Calculated formation energy and mean nearest-neighbour distance for crystals that contain indium

Below are calculated values of the formation energy and mean nearest-neighbour distance for 14 crystals that contain indium, obtained with PET-OMAD-S+D3(BJ) in UPET 0.3.1.

| crystal | formation energy (eV/atom) | mean nearest-neighbour distance (Å) |
|---|---|---|
| GaInN2 (Pmc2_1) | -0.35 | 1.9887 |
| ScGa2In3P6 (Cm) | -0.31 | 2.4124 |
| InCuTe2 (I-42d) | -0.12 | 2.5913 |
| In2CuAuTe2Se2 (C2) | -0.15 | 2.4944 |
| Al2In5As6N (Imm2) | -0.11 | 2.4605 |
| In2BN3 (Cmc2_1) | -0.33 | 1.7692 |
| Al2GaIn2As5 (R3m) | -0.22 | 2.4764 |
| AlInBiP (Pm) | 0.01 | 2.5108 |
| ScIn2N3 (Cmc2_1) | -0.65 | 2.0965 |
| Ga4InSb3As2 (I-4m2) | -0.09 | 2.5412 |
| InCd2AuSe4 (I-42m) | -0.31 | 2.5729 |
| Ga4InSb5 (R3m) | -0.04 | 2.6294 |
| In5SbAs2P2 (I-4m2) | -0.09 | 2.5903 |
| Al3InSb2As2 (C2) | -0.15 | 2.5100 |

Ga4InSb5 stands out with the largest mean nearest-neighbour distance, 2.6294 Å, whereas the smallest value, 1.7692 Å, is found for In2BN3. The formation energy tends to follow the mean nearest-neighbour distance, being higher for most crystals whose mean nearest-neighbour distance is larger. InCd2AuSe4 and Al2In5As6N run against this tendency. Although the mean nearest-neighbour distance of InCd2AuSe4 is larger, 2.5729 Å as against 2.4605 Å, its formation energy (-0.31 eV/atom) is lower than that of Al2In5As6N (-0.11 eV/atom).